Computed mean nearest-neighbour distance and electron affinity across films with (11-20) faces that contain antimony

Using SIESTA 5.4.2 with LDA, the mean nearest-neighbour distance and electron affinity were calculated for 8 films with (11-20) faces that contain antimony, and the table below gives the values.

| crystal | crystal structure | film | mean nearest-neighbour distance (Å) | electron affinity (eV) |
|---|---|---|---|---|
| VGe2Sb(11-20) | R3m | 3.6 Å | 2.4078 | 4.58 |
| ZnSnSb2(11-20) | R3m | 4.4 Å | 2.6600 | 4.39 |
| ZnSiSb2(11-20) | P3m1 | 4.3 Å | 2.5113 | 4.32 |
| Al2Ga4Sb3As3(11-20) | – | 8 Å, Sb at the surface | 2.4666 | 4.07 |
| GaInSb2(11-20) | P3m1 | 8.9 Å | 2.6703 | 3.88 |
| InSb(11-20) | wurtzite | 4.6 Å | 2.7652 | 3.75 |
| GaInBiSb(11-20) | R3m | 4.5 Å | 2.6859 | 3.74 |
| CaZn2Sb2(11-20) | P-3m1 | 4.4 Å | 2.7094 | 3.28 |

On the whole, a larger electron affinity goes with a smaller mean nearest-neighbour distance in this table. ZnSnSb2(11-20) and Al2Ga4Sb3As3(11-20) run against this tendency: the electron affinity of ZnSnSb2(11-20) is larger (4.39 eV against 4.07 eV), yet its mean nearest-neighbour distance is larger (2.6600 Å against 2.4666 Å). At one end of the range lies VGe2Sb(11-20), with an electron affinity of 4.58 eV. At the other lies CaZn2Sb2(11-20), with 3.28 eV.